For 6 point defects in crystals that contain aluminium, the maximum atomic spin moment and density of states near the Fermi level were calculated with PBEsol. The calculations were run in CP2K, and the results are collected in the table below.

```json
[
  {"crystal": "Ti3Al8W", "crystal structure": "Amm2", "defect": "Mn-doped, cell of 36 atoms", "max. spin moment of an atom (μB)": 3.0, "DOS within 0.4 eV of the Fermi level (states/eV per atom)": 0.52},
  {"crystal": "Al5Ni2Ru3", "crystal structure": "P2/m", "defect": "16.7% Mn", "max. spin moment of an atom (μB)": 2.9, "DOS within 0.4 eV of the Fermi level (states/eV per atom)": 0.39},
  {"crystal": "NbAlCo2", "crystal structure": "Heusler", "defect": "Ir-doped, cell of 32 atoms", "max. spin moment of an atom (μB)": 1.1, "DOS within 0.4 eV of the Fermi level (states/eV per atom)": 0.44},
  {"crystal": "AlPt", "crystal structure": "P2_13", "defect": "12.5% Mn", "max. spin moment of an atom (μB)": 3.6, "DOS within 0.4 eV of the Fermi level (states/eV per atom)": 0.29},
  {"crystal": "TaNbAl12Mo2", "crystal structure": "Pmmm", "defect": "8.33% Ni", "max. spin moment of an atom (μB)": 0.0, "DOS within 0.4 eV of the Fermi level (states/eV per atom)": 0.43},
  {"crystal": "Al5CuW2", "crystal structure": "Cmmm", "defect": "25% Cr, +1.6% biaxial strain in the (110) plane", "max. spin moment of an atom (μB)": 0.0, "DOS within 0.4 eV of the Fermi level (states/eV per atom)": 0.28}
]
```

The density of states near the Fermi level ranges from 0.28 states/eV per atom for Al5CuW2 with 25% Cr to 0.52 states/eV per atom for Mn-doped Ti3Al8W. The maximum atomic spin moment and the density of states near the Fermi level appear to vary independently of each other within this set.